The mean nearest-neighbour distance and Young's modulus of some crystals with the rock-salt structure

We calculated the mean nearest-neighbour distance and Young's modulus of 16 crystals with the rock-salt structure with SevenNet-l3i5. The calculations were run in SevenNet 0.13.0. The results are in the table.

| crystal | mean nearest-neighbour distance (Å) | Young's modulus (GPa) |
|---|---|---|
| AlP | 2.51 | 128.60 |
| GaP | 2.55 | 107.27 |
| PtSi | 2.54 | 52.67 |
| ZrN | 2.31 | 310.67 |
| AlN | 2.03 | 433.49 |
| TmN | 2.41 | 300.07 |
| LaTe | 3.25 | 37.26 |
| HfC | 2.33 | 419.59 |
| YAs | 2.92 | 101.75 |
| PtS | 2.55 | 39.45 |
| ZnO | 2.17 | 161.28 |
| MgS | 2.61 | 107.89 |
| GdP | 2.86 | 113.31 |
| ZrC | 2.36 | 367.46 |
| InC | 2.42 | 46.37 |
| GdAs | 2.95 | 92.74 |

- There is a trend in the table. Crystals with a larger mean nearest-neighbour distance tend to have a lower Young's modulus.
- An exception is GdP. Its mean nearest-neighbour distance is larger than that of InC, at 2.86 Å against 2.42 Å. Its Young's modulus is higher, though, at 113.31 GPa against 46.37 GPa.
- Compare TmN and InC. Their mean nearest-neighbour distance is nearly equal, at 2.41 Å and 2.42 Å. Their Young's modulus differs clearly, at 300.07 GPa and 46.37 GPa.